For each of 14 antimony-doped crystals that contain nitrogen, we calculated the substitution energy and maximum gap near the Fermi level with PBEsol, using VASP.

| crystal | crystal structure | defect | substitution energy (eV) | max. gap near the Fermi level (eV) |
|---|---|---|---|---|
| Mg2SiGeN4 | P2_1 | Sb-doped, cell of 32 atoms | 6.0 | 2.42 |
| Ti3Si3N8 | P-6 | Sb-doped, cell of 28 atoms | 5.8 | 1.80 |
| Mg2SiSnN4 | I-4 | Sb-doped, +3% biaxial strain in the (001) plane, cell of 32 atoms | 5.0 | 1.51 |
| Si2Ge3SnN8 | R3m | Sb-doped, cell of 28 atoms | 4.8 | 1.94 |
| NaPN2 | I-42d | Sb-doped, cell of 32 atoms | 4.2 | 3.40 |
| Si3Ge3N8 | P31c | Sb-doped, cell of 28 atoms | 3.8 | 1.43 |
| CaGeN2 | I-42d | Sb-doped, cell of 32 atoms | 3.0 | 1.73 |
| KMgScN2 | P-4m2 | Sb-doped, cell of 40 atoms | 3.0 | 1.28 |
| SiGe4SnN8 | C2/m | Sb-doped, cell of 28 atoms | 2.3 | 0.43 |
| Ca4GeN4 | P2_1/c | Sb-doped, cell of 36 atoms | 2.3 | 1.20 |
| HfGe5N8 | I-4 | Sb-doped, cell of 28 atoms | 2.2 | 0.52 |
| SiGeSnN4 | Pm | Sb-doped, cell of 28 atoms | 1.7 | 1.06 |
| Ge3Sn3N8 | P-6 | Sb-doped, cell of 28 atoms | 1.6 | 0.59 |
| NaSnN | P6_3mc | Sb-doped, cell of 24 atoms | 1.0 | 0.85 |

Of all the crystals in the table, Sb-doped Mg2SiGeN4 has the highest substitution energy (6.0 eV) and Sb-doped NaSnN has the lowest substitution energy (1.0 eV). In this set, a higher substitution energy generally comes with a larger maximum gap near the Fermi level, although the relation is not strict. The trend has exceptions. Sb-doped Ti3Si3N8 has a higher substitution energy than Sb-doped NaPN2 (5.8 eV against 4.2 eV), yet its maximum gap near the Fermi level, 1.80 eV, is smaller than that of Sb-doped NaPN2, 3.40 eV. The same kind of exception appears for Sb-doped SiGe4SnN8 and Sb-doped NaSnN. With 2.3 eV, Sb-doped SiGe4SnN8 has a higher substitution energy than Sb-doped NaSnN, which has 1.0 eV. Even so, the maximum gap near the Fermi level of Sb-doped SiGe4SnN8 (0.43 eV) is smaller than that of Sb-doped NaSnN (0.85 eV). Averaged over the 7 crystals that contain silicon, the substitution energy is 4.2 eV. For the remaining crystals the mean is 2.5 eV.

Each defect is neutral, and its energy is for atoms exchanged with the pure elements.